# Table of net spin moments per atom for crystals that contain boron

For 6 crystals that contain boron, the table gives net spin moments per atom as calculated with revPBE in Quantum ESPRESSO 7.5. These calculations use structures previously relaxed with PBEsol. The mean atomic mass needs no calculation beyond the formula.

```
crystal  structure  net moment per atom (μB)  mean atomic mass (u)
FeB           Pnma                     0.598                    33
FeNiB2        Imma                     0.193                    34
VFe7B4        Cmm2                     0.818                    40
MnFe7B4       Cmm2                     1.065                    41
Fe7NiB4       Cmm2                     1.050                    41
Fe7CoB4       Cmm2                     1.106                    41
```

Crystals with a larger net spin moment per atom mostly have a higher mean atomic mass as well. Against this tendency, FeB has a larger net spin moment per atom than FeNiB2 (0.598 μB against 0.193 μB) and yet a lower mean atomic mass (33 u against 34 u). The net spin moment per atom ranges from 0.193 μB for FeNiB2 to 1.106 μB for Fe7CoB4.